For 19 crystals of three elements, the table gives minimum direct gap, Young's modulus and elastic constant C12. The values come from vdW-DF-cx calculations run in SIESTA 5.4.2.

```json
[
  {"crystal": "ScCuSe2 (R-3m)", "minimum direct gap (eV)": 1.551, "Young's modulus (GPa)": 30.51, "C12 (GPa)": 26.51},
  {"crystal": "ScInN2 (R-3m)", "minimum direct gap (eV)": 2.326, "Young's modulus (GPa)": 275.84, "C12 (GPa)": 106.73},
  {"crystal": "GaInS2 (R3m)", "minimum direct gap (eV)": 0.943, "Young's modulus (GPa)": 48.27, "C12 (GPa)": 26.44},
  {"crystal": "GeSnO2 (P4mm)", "minimum direct gap (eV)": 1.741, "Young's modulus (GPa)": 57.61, "C12 (GPa)": 94.78},
  {"crystal": "Al3SbAs2 (P3m1)", "minimum direct gap (eV)": 0.728, "Young's modulus (GPa)": 88.07, "C12 (GPa)": 39.02},
  {"crystal": "NaLi2As (Heusler)", "minimum direct gap (eV)": 1.503, "Young's modulus (GPa)": 54.83, "C12 (GPa)": 17.16},
  {"crystal": "CsSnI3 (cubic perovskite)", "minimum direct gap (eV)": 0.302, "Young's modulus (GPa)": 23.10, "C12 (GPa)": 4.25},
  {"crystal": "AlGa2Sb3 (I-4m2)", "minimum direct gap (eV)": 0.268, "Young's modulus (GPa)": 73.53, "C12 (GPa)": 20.36},
  {"crystal": "CsSnCl3 (cubic perovskite)", "minimum direct gap (eV)": 0.874, "Young's modulus (GPa)": 29.83, "C12 (GPa)": 8.23},
  {"crystal": "MgHgS2 (R3m)", "minimum direct gap (eV)": 0.845, "Young's modulus (GPa)": 36.76, "C12 (GPa)": 50.98},
  {"crystal": "GaInTe2 (P-6m2)", "minimum direct gap (eV)": 0.288, "Young's modulus (GPa)": 41.92, "C12 (GPa)": 23.09},
  {"crystal": "KPbCl3 (cubic perovskite)", "minimum direct gap (eV)": 1.880, "Young's modulus (GPa)": 25.05, "C12 (GPa)": 8.58},
  {"crystal": "Sc2AlN3 (I-4m2)", "minimum direct gap (eV)": 2.371, "Young's modulus (GPa)": 142.33, "C12 (GPa)": 71.45},
  {"crystal": "CuScO2 (R-3m)", "minimum direct gap (eV)": 2.344, "Young's modulus (GPa)": 124.01, "C12 (GPa)": 69.92},
  {"crystal": "InB3N4 (P-43m)", "minimum direct gap (eV)": 3.390, "Young's modulus (GPa)": 379.54, "C12 (GPa)": 180.46},
  {"crystal": "In2CdTe4 (I-4)", "minimum direct gap (eV)": 0.721, "Young's modulus (GPa)": 33.51, "C12 (GPa)": 26.14},
  {"crystal": "GaInS2 (P-6m2)", "minimum direct gap (eV)": 0.994, "Young's modulus (GPa)": 50.42, "C12 (GPa)": 28.19},
  {"crystal": "GaInSe2 (R3m)", "minimum direct gap (eV)": 0.314, "Young's modulus (GPa)": 43.63, "C12 (GPa)": 22.87},
  {"crystal": "ScPdAs (half-Heusler)", "minimum direct gap (eV)": 0.713, "Young's modulus (GPa)": 105.11, "C12 (GPa)": 94.69}
]
```

The elastic constant C12 is highest for InB3N4 and lowest for CsSnI3, at 180.46 GPa and 4.25 GPa respectively. Crystals with a higher elastic constant C12 mostly have a higher Young's modulus as well. The trend does not hold for MgHgS2 and AlGa2Sb3. Although the elastic constant C12 of MgHgS2 is higher (50.98 GPa versus 20.36 GPa), its Young's modulus is lower (36.76 GPa versus 73.53 GPa). For the 3 entries that contain nitrogen, the mean elastic constant C12 comes to 119.55 GPa, while the rest come to 35.08 GPa.